Formation energies of crystals that contain tin

Below are formation energies of 12 crystals that contain tin. None of the values is measured. They were computed in GPAW with r2SCAN. Mean atomic mass is derived from the formula. It is not an output of the calculations.

```
crystal	structure	mean atomic mass (u)	formation energy (eV/atom)
AuPdSn4Bi4	C2	161	-0.01
PtSn2	fluorite	144	-0.43
Ag2AuSn3	P6_3/mmc	128	0.00
HfCuSn	P6_3/mmc	120	-0.29
Sn7C	P3m1	105	0.49
GeSn	zinc blende	96	0.03
Ag2SnBr6	Fm-3m	90	-0.49
MgSnTeSe	Ima2	87	-0.63
BaSrHfSnO6	P4/mmm	62	-3.04
Ge2SnS3	P4/mmm	60	-0.22
Sr2FeSnO6	Fm-3m	45	-2.30
Si7Sn	C2/m	39	0.07
```

Knowing the formation energy of a crystal here says little about its mean atomic mass. Sn7C has the highest formation energy in the table: 0.49 eV/atom. BaSrHfSnO6 has the lowest: -3.04 eV/atom.